# Band gap, lattice parameter c and volume per atom for a set of crystals of space group Cm

Using r2SCAN-L as implemented in VASP 6.6.1, the band gap, lattice parameter c and volume per atom of 6 crystals of space group Cm were calculated. The results are shown below. The mean atomic mass is taken from the formula of each crystal, not from the calculations.

```
crystal      band gap (eV)  c (Å)  volume per atom (Å³)  mean atomic mass (u)
Cu2AgC3S3N3            2.2  5.971                  18.8                  34.1
CuAg2C3S3N3            2.2  6.077                  20.7                  37.8
TaAg2Pt2               0.0  6.478                  16.6                 157.4
AlSb                   0.0  7.480                  25.6                  74.4
B2SbAs                 0.7  8.492                  15.9                  54.6
WMoSiGe3               0.0  9.353                  14.8                  87.6
```

Of all entries, Cu2AgC3S3N3 has the smallest lattice parameter c at 5.971 Å, and WMoSiGe3 the largest at 9.353 Å. Taken as a whole, the table shows a tendency for the band gap to be smaller in crystals whose lattice parameter c is larger. Not every pair follows the pattern. For B2SbAs and TaAg2Pt2, the lattice parameters c are 8.492 Å and 6.478 Å, so B2SbAs has the larger lattice parameter c, yet the band gaps are 0.7 eV and 0.0 eV, and the band gap of B2SbAs is the larger one. For the 3 crystals in the table that contain silver, the mean lattice parameter c comes to 6.175 Å. The remaining crystals have a mean of 8.442 Å.